For 11 elemental crystals we calculated the volume per atom and density with rev-vdW-DF2 in VASP. The values are set out in the following table.

\begin{tabular}{lrrr}
\hline
crystal & structure & volume per atom (Å³) & density (g/cm³) \\
\hline
Na & bcc & 36.1 & 1.1 \\
Ca & bcc & 40.6 & 1.6 \\
Mg & hcp & 22.7 & 1.8 \\
Si & P6/mmm & 15.1 & 3.1 \\
Ge & P6\_3/mmc & 23.5 & 5.1 \\
Te & R-3m & 32.4 & 6.5 \\
W & fcc & 16.3 & 18.8 \\
W & bcc & 15.9 & 19.2 \\
Pt & fcc & 15.4 & 21.0 \\
Ir & fcc & 14.4 & 22.2 \\
Os & hcp & 14.2 & 22.3 \\
\hline
\end{tabular}

Crystals whose density is higher mostly show a smaller volume per atom. W (fcc) and Si are an exception: the density of W (fcc) is higher (18.8 g/cm³ against 3.1 g/cm³), but its volume per atom of 16.3 Å³ is larger than that of Si (15.1 Å³).

For W (fcc), the mean atomic mass is 183.8 u, against 28.1 u for Si. That is why W (fcc) is the denser crystal, even though its volume per atom is the larger. Os shows the highest density in the table, at 22.3 g/cm³, whilst Na shows the lowest, at 1.1 g/cm³.